Band gap and surface energy of films that contain selenium

The following table gathers 15 films that contain selenium, together with their band gap and surface energy as calculated at the PBEsol level in Quantum ESPRESSO.

| crystal | crystal structure | film | band gap (eV) | surface energy (J/m²) |
|---|---|---|---|---|
| Zr2SeC(11-20) | R-3m | 3.5 Å | 0.0 | 1.69 |
| YHSe(11-20) | P-6m2 | 9.5 Å | 1.6 | 1.24 |
| Zn5SeS4(11-20) | R3m | 7.7 Å | 2.4 | 0.46 |
| Mg3Hg2SeS4(11-20) | R3m | 6.2 Å | 1.7 | 0.44 |
| Zn4SeS3(010) | Cm | 9.6 Å | 2.4 | 0.43 |
| GeSn2Te2Se(11-20) | P3m1 | 6.4 Å | 0.3 | 0.43 |
| CaSeO4(001) | I4_1/a | 8.7 Å | 3.5 | 0.41 |
| ZnCdSeS(11-20) | P3m1 | 6.1 Å | 2.1 | 0.39 |
| Mg2HgTe2Se(100) | Imm2 | 6.7 Å | 1.6 | 0.32 |
| MgCd4Te3Se2(100) | I-4m2 | 4.5 Å | 1.8 | 0.28 |
| Na3AlGeSe(010) | Ima2 | 13.8 Å | 0.5 | 0.27 |
| Pb5Te2Se2S(11-20) | R3m | 4.4 Å | 1.4 | 0.27 |
| Sc2GeTe2Se2(010) | Imm2 | 5.7 Å | 0.7 | 0.26 |
| Be3HgSe2S2(11-20) | R3m | 3.6 Å | 2.6 | 0.20 |
| BiSbSe3(100) | Pnma | 17.4 Å | 0.9 | 0.13 |

The band gap and the surface energy do not appear to be related in any clear way for these crystals. As for the surface energy, the two ends of the range are marked by Zr2SeC(11-20) with 1.69 J/m² and by BiSbSe3(100) with 0.13 J/m².